**Summary of band gaps in crystals of four elements**

For 14 crystals of four elements, band gaps were calculated with SCAN in VASP 6.6.1 and are tabulated below. Structures were relaxed beforehand with r2SCAN. Unlike the other columns, the mean atomic mass follows from the formula alone.

```json
[
  {"crystal": "GaInAsN (Pm)", "mean atomic mass (u)": 68.4, "band gap (eV)": 0.00},
  {"crystal": "GaIn4Sb2As3 (Cm)", "mean atomic mass (u)": 99.7, "band gap (eV)": 0.00},
  {"crystal": "AlIn4Sb4As (R-3m)", "mean atomic mass (u)": 104.8, "band gap (eV)": 0.00},
  {"crystal": "TaNbCN (P-6)", "mean atomic mass (u)": 75.0, "band gap (eV)": 0.00},
  {"crystal": "TaRuCN (P-6)", "mean atomic mass (u)": 77.0, "band gap (eV)": 0.00},
  {"crystal": "TiPtIr2Si4 (Pm)", "mean atomic mass (u)": 92.5, "band gap (eV)": 0.00},
  {"crystal": "Y6ScInN8 (C2/m)", "mean atomic mass (u)": 50.3, "band gap (eV)": 0.92},
  {"crystal": "Al4CdAs4Te (R3m)", "mean atomic mass (u)": 64.8, "band gap (eV)": 1.00},
  {"crystal": "TaBi2SbO8 (Pmmm)", "mean atomic mass (u)": 70.7, "band gap (eV)": 1.19},
  {"crystal": "LaLu2YO6 (P4/mmm)", "mean atomic mass (u)": 67.4, "band gap (eV)": 1.50},
  {"crystal": "ScAl2GaN4 (P2/m)", "mean atomic mass (u)": 28.1, "band gap (eV)": 2.11},
  {"crystal": "Zr2SiGeO8 (Imm2)", "mean atomic mass (u)": 34.3, "band gap (eV)": 2.55},
  {"crystal": "MgZnGeO4 (C2/m)", "mean atomic mass (u)": 32.3, "band gap (eV)": 2.82},
  {"crystal": "CsRbGa2S4 (C2)", "mean atomic mass (u)": 60.8, "band gap (eV)": 3.58}
]
```

Crystals that contain oxygen (4 in all) average 2.01 eV in band gap, against 0.76 eV for the remaining ones. Broadly, a crystal with a larger band gap has a lower mean atomic mass. Compared with Y6ScInN8, LaLu2YO6 has a larger band gap (1.50 eV, 0.92 eV) and still a higher mean atomic mass (67.4 u, 50.3 u).